Crystals of space group I-42m: minimum optical phonon frequency, longitudinal speed of sound and elastic constant C44

The table below gives the minimum optical phonon frequency, longitudinal speed of sound and elastic constant C44 of 10 crystals of space group I-42m, calculated with PET-MAD-S 1.6 in UPET 0.3.1.

```json
[
  {"crystal": "TiTl2CdTe4", "min. optical phonon at Γ (cm⁻¹)": 12.3, "longitudinal speed of sound (km/s)": 2.347, "C44 (GPa)": 11},
  {"crystal": "Na2SrPbS4", "min. optical phonon at Γ (cm⁻¹)": 58.5, "longitudinal speed of sound (km/s)": 3.473, "C44 (GPa)": 8},
  {"crystal": "TiAg4S4", "min. optical phonon at Γ (cm⁻¹)": 18.1, "longitudinal speed of sound (km/s)": 3.528, "C44 (GPa)": 7},
  {"crystal": "Cu2AgSbSe4", "min. optical phonon at Γ (cm⁻¹)": 31.9, "longitudinal speed of sound (km/s)": 3.708, "C44 (GPa)": 21},
  {"crystal": "BeAg2PbS4", "min. optical phonon at Γ (cm⁻¹)": 48.4, "longitudinal speed of sound (km/s)": 3.987, "C44 (GPa)": 26},
  {"crystal": "MgZn3Se4", "min. optical phonon at Γ (cm⁻¹)": 76.7, "longitudinal speed of sound (km/s)": 4.421, "C44 (GPa)": 36},
  {"crystal": "TaCu3S4", "min. optical phonon at Γ (cm⁻¹)": 60.5, "longitudinal speed of sound (km/s)": 4.432, "C44 (GPa)": 26},
  {"crystal": "Al4GeSb2Se", "min. optical phonon at Γ (cm⁻¹)": 76.4, "longitudinal speed of sound (km/s)": 4.948, "C44 (GPa)": 40},
  {"crystal": "Mg2GaAgS4", "min. optical phonon at Γ (cm⁻¹)": 60.1, "longitudinal speed of sound (km/s)": 5.134, "C44 (GPa)": 28},
  {"crystal": "Be2GaCuS4", "min. optical phonon at Γ (cm⁻¹)": 118.2, "longitudinal speed of sound (km/s)": 6.575, "C44 (GPa)": 65}
]
```

At 118.2 cm⁻¹, the minimum optical phonon frequency of Be2GaCuS4 is the highest in the set. At the other end is TiTl2CdTe4, with 12.3 cm⁻¹. As a rule, the elastic constant C44 is higher where the minimum optical phonon frequency is higher, though the trend is not strict. One exception is Na2SrPbS4. Its minimum optical phonon frequency of 58.5 cm⁻¹ is higher than the 31.9 cm⁻¹ of Cu2AgSbSe4, but its elastic constant C44, 8 GPa, is lower than that of Cu2AgSbSe4, 21 GPa. Of the crystals listed, 4 contain silver. Their mean minimum optical phonon frequency is 39.6 cm⁻¹, compared with 67.1 cm⁻¹ for the others.